The table below lists the calculated minimum direct gaps of 16 crystals that contain lead, obtained with HSE06@PBE in GPAW. Structural relaxation was not part of these runs: it had been done before with PBE. Only the mean atomic mass was obtained without calculation, simply from the formula.

```
crystal              minimum direct gap (eV)  mean atomic mass (u)
NaLaPb2O6 (I-42m)                       0.59                  67.2
Pb4Se3S (Pm-3m)                         0.68                 137.2
Rb2SnPbBr6 (P4/mmm)                     1.64                  97.6
ZnCd2PbSe4 (P3m1)                       1.68                 101.7
Rb2SnPbCl6 (P4/mmm)                     1.94                  71.0
WPbO5 (Pc)                              2.05                  67.3
MoPbH2O6 (R-3)                          2.22                  40.1
SiGe2PbO8 (P2)                          2.45                  42.4
NbAlPb2O6 (P4/mmm)                      2.47                  63.0
PbIBr (P4/nmm)                          2.58                 138.0
Cs2PbO3 (Cmc2_1)                        2.79                  86.8
LaNbPb2O6 (C2/m)                        3.20                  74.2
Cs2Pb2I3F3 (Pmm2)                       3.45                 111.8
Zr2HfPb3O9 (P4/mmm)                     3.51                  75.1
HfPb3F10 (Pmmm)                         4.73                  70.7
Ta2PbO6 (R3)                            4.93                  73.9
```

The minimum direct gap ranges from 0.59 eV for NaLaPb2O6 up to 4.93 eV for Ta2PbO6. Comparing mean atomic mass with minimum direct gap row by row, no consistent pattern appears. Both Pb4Se3S and PbIBr have close values of mean atomic mass (137.2 u and 138.0 u), yet Pb4Se3S has a minimum direct gap of 0.68 eV and PbIBr one of 2.58 eV.